## Calculated electron affinity and band gap for sheets that contain tellurium

HSE06 calculations in VASP supplied the electron affinity and band gap of the 9 sheets that contain tellurium in the following table. Geometries were taken from a prior relaxation with PBE+D3(BJ).

| crystal | form | electron affinity (eV) | band gap (eV) |
|---|---|---|---|
| W2TeSe3 | 2 layers | 3.315 | 1.525 |
| GaTe | 3 layers | 3.819 | 1.175 |
| InTe | turned 180°, Te over In | 3.851 | 1.553 |
| MoTe4Br | 2 layers | 3.865 | 1.433 |
| ZrGeTe4 | 2 layers | 4.005 | 0.971 |
| Sb2Te3 | turned 180°, Te over Te | 4.128 | 0.863 |
| Bi2Te3 | 2 layers | 4.338 | 0.869 |
| Bi2Te2Se | turned 180°, Te over Te | 4.393 | 1.103 |
| Sc2Te3 | 3 layers | 4.598 | 0.931 |

The largest band gap belongs to InTe (1.553 eV) and the smallest to Sb2Te3 (0.863 eV). The electron affinity and the band gap broadly run against each other: crystals whose electron affinity is larger mostly have a smaller band gap. The tendency fails for Bi2Te2Se relative to Sb2Te3: the electron affinity is larger for Bi2Te2Se (4.393 eV, as against 4.128 eV), whereas the band gap is larger (1.103 eV, as against 0.863 eV). With nearly equal electron affinity, 3.819 eV for GaTe and 3.851 eV for InTe, the two crystals differ clearly in band gap: 1.175 eV against 1.553 eV.